# Results: density of states near the Fermi level, maximum shift of a host atom and defect formation energy of silicon vacancies in crystals that contain silicon

For 9 silicon vacancies in crystals that contain silicon, the density of states near the Fermi level, maximum shift of a host atom and defect formation energy were computed with r2SCAN using VASP, and the results are collected in the following table.

| crystal | crystal structure | defect | DOS within 0.4 eV of the Fermi level (states/eV per atom) | max. shift of a host atom (Å) | defect formation energy (eV) |
|---|---|---|---|---|---|
| Si3C | P3m1 | Si vacancy (next to 1 C), cell of 35 atoms | 0.109 | 0.48 | -0.659 |
| NiSi2 | fluorite | Si vacancy, cell of 23 atoms | 0.232 | 0.06 | 0.591 |
| ZrHfTi2Si8 | Pm | Si vacancy (site 6 of 8), cell of 23 atoms | 0.295 | 0.27 | 0.979 |
| Ta5Si3 | P6_3/mcm | Si vacancy, cell of 31 atoms | 0.562 | 0.28 | 2.096 |
| HfTiSi4 | F222 | Si vacancy (14-fold site), cell of 35 atoms | 0.386 | 0.35 | 2.143 |
| HfTa2Si6 | C222 | Si vacancy (10-fold site), cell of 35 atoms | 0.292 | 0.16 | 2.590 |
| W2MoSi6 | Fmmm | Si vacancy (next to 1 Mo, 5 Si and 4 W), cell of 26 atoms | 0.345 | 0.11 | 2.848 |
| W3Mo2Si10 | C2/m | Si vacancy (next to 1 Mo, 5 Si and 4 W), cell of 29 atoms | 0.323 | 0.13 | 2.894 |
| Si11C | Cm | Si vacancy (site 2 of 11), cell of 35 atoms | 0.115 | 0.57 | 3.092 |

No tendency linking the defect formation energy to the density of states near the Fermi level could be identified from these data. The defect formation energies range from -0.659 eV for the Si vacancy in Si3C to 3.092 eV for the Si vacancy in Si11C. The defect energies are for neutral defects, with atoms exchanged with the pure elements.